## Data set: elastic constant C12, Young's modulus and entropy at 298 K of crystals with the Heusler structure

Here we report the elastic constant C12, Young's modulus and entropy at 298 K for 15 crystals with the Heusler structure, all calculated with PET-OMAD-S using UPET.

```
crystal  C12 (GPa)  Young's modulus (GPa)  entropy at 298 K (J/(K·mol of atoms))
LiAg2Ge         73                     64                                     40
LuInCu2         79                     98                                     42
YInAu2          90                     71                                     49
LiAl2Ru        101                    145                                     24
ScInNi2        109                    134                                     34
HfNi2Sn        136                    139                                     40
TiAlRu2        136                    250                                     26
NbAlRu2        144                    319                                     26
Ni2AgSn        146                     92                                     37
Al2CuRh        147                    124                                     30
AlGaCo2        149                    229                                     25
TiGaNi2        157                    137                                     33
NbWMo2         162                    242                                     30
TaInNi2        168                    148                                     38
RuWGe2         174                    158                                     37
```

As a rule, though not without exceptions, the entropy at 298 K is lower where the Young's modulus is higher. TaInNi2 and Al2CuRh run against this tendency: TaInNi2 has the higher Young's modulus (148 GPa against 124 GPa), yet its entropy at 298 K is higher (38 J/(K·mol of atoms) against 30 J/(K·mol of atoms)).

A further exception involves NbWMo2 and LiAl2Ru. NbWMo2 has the higher Young's modulus (242 GPa against 145 GPa), but its entropy at 298 K is higher (30 J/(K·mol of atoms) against 24 J/(K·mol of atoms)). The mean entropy at 298 K is 26 J/(K·mol of atoms) among the 5 crystals that contain aluminium and 38 J/(K·mol of atoms) among the others.